Calculated bulk modulus and degree of spin polarisation near the Fermi level of crystals of two elements

Calculations with PBEsol in the unnamed plane-wave code were carried out for 9 crystals of two elements. The table gives the resulting bulk modulus and degree of spin polarisation near the Fermi level.

```
crystal             bulk modulus (GPa)  degree of spin polarisation (%)
CoRh (WC type)                   243.5                             7.07
Mn4N (Pm-3m)                     244.5                            62.93
FeNi (P4/mmm)                    206.0                            28.96
MnTe (rock salt)                  53.8                            36.40
Ni4N (Pm-3m)                     235.9                            43.42
MnNi3 (Cu3Au type)               206.6                             7.14
CoRh (Amm2)                      241.1                            11.40
FeCu3 (Cu3Au type)               166.6                            88.09
Ni3Pt (Cu3Au type)               237.5                            67.60
```

For the crystals listed, the degree of spin polarisation near the Fermi level gives no reliable indication of the bulk modulus. The highest degree of spin polarisation near the Fermi level in the table belongs to FeCu3 (88.09 %), the lowest to CoRh (WC type) (7.07 %).